Calculated lattice parameter a, density, band gap and formation energy of crystals of space group P-43m that contain bismuth

This table collects lattice parameter a, density, band gap and formation energy for 8 crystals of space group P-43m that contain bismuth, all obtained from PBE calculations in VASP.

```
crystal      a (Å)  density (g/cm³)  band gap (eV)  formation energy (eV/atom)
Y2Mg3Bi4      6.98             5.30           0.80                      -0.348
GaIn3Bi4      6.75             6.74           0.00                       0.013
AlIn3Bi4      6.74             6.54           0.00                       0.027
Mg3Cu3Bi4     6.50             6.64           0.00                       0.128
AlGa3Bi4      6.45             6.64           0.00                       0.023
Zr4Co4Bi3Sb   6.19             9.44           0.98                      -0.516
Zr4Co4BiSb3   6.13             8.48           1.02                      -0.679
BeBi3PS4      6.07             5.90           0.52                      -0.178
```

Crystals with a larger band gap mostly have a lower formation energy.